## Young's modulus, mean nearest-neighbour distance and longitudinal speed of sound of crystals of space group Amm2

Each of the 9 crystals of space group Amm2 in the table was calculated with PBEsol in VASP, and the columns give the Young's modulus, mean nearest-neighbour distance and longitudinal speed of sound that came out.

```
crystal     Young's modulus (GPa)  mean nearest-neighbour distance (Å)  longitudinal speed of sound (km/s)
BaSrZr2O6                     216                                 2.21                                 6.7
BaGeO3                         83                                 1.96                                 4.3
CaZn3O4                        69                                 1.98                                 5.6
B4BiP3                        268                                 1.99                                 7.4
Nb2VCN2                       491                                 2.16                                 8.8
MgZn2CdS4                      65                                 2.36                                 5.1
Sr2HfTiO6                     215                                 2.07                                 6.4
AlGaIn2Sb4                     59                                 2.71                                 3.8
Nb2WCN2                       596                                 2.19                                 8.0
```

The largest mean nearest-neighbour distance belongs to AlGaIn2Sb4 (2.71 Å), the smallest mean nearest-neighbour distance to BaGeO3 (1.96 Å). In this table the Young's modulus and the mean nearest-neighbour distance show no clear relation to each other.